**Calculated values of volume per atom, density and formation energy, crystals of three elements**

For 7 crystals of three elements, the volume per atom, density and formation energy were calculated with MACE-MPA-0 in MACE. The results are given below.

```json
[
  {"crystal": "NaNO3", "structure": "R-3c", "volume per atom (Å³)": 13.287, "density (g/cm³)": 2.1, "formation energy (eV/atom)": -1.123},
  {"crystal": "TiFeCo2", "structure": "Heusler", "volume per atom (Å³)": 12.280, "density (g/cm³)": 7.5, "formation energy (eV/atom)": -0.216},
  {"crystal": "MnNi6Pt5", "structure": "P4/mmm", "volume per atom (Å³)": 13.234, "density (g/cm³)": 14.5, "formation energy (eV/atom)": -0.091},
  {"crystal": "Ni6SbTe2", "structure": "I4mm", "volume per atom (Å³)": 15.422, "density (g/cm³)": 8.7, "formation energy (eV/atom)": -0.176},
  {"crystal": "Tl3AsS3", "structure": "R3m", "volume per atom (Å³)": 28.728, "density (g/cm³)": 6.5, "formation energy (eV/atom)": -0.319},
  {"crystal": "LaY3O6", "structure": "Pm", "volume per atom (Å³)": 14.602, "density (g/cm³)": 5.7, "formation energy (eV/atom)": -3.619},
  {"crystal": "ZrSi2N4", "structure": "I-42d", "volume per atom (Å³)": 10.799, "density (g/cm³)": 4.5, "formation energy (eV/atom)": -1.099}
]
```

MnNi6Pt5 shows the highest formation energy in the table (−0.091 eV/atom). The lowest formation energy belongs to LaY3O6 (−3.619 eV/atom). Ranked by density, the crystals largely follow the same ranking in formation energy, but the match is not exact. The tendency does not hold for LaY3O6 and NaNO3. Although LaY3O6 has a higher density (5.7 g/cm³ against 2.1 g/cm³), its formation energy is lower (−3.619 eV/atom against −1.123 eV/atom).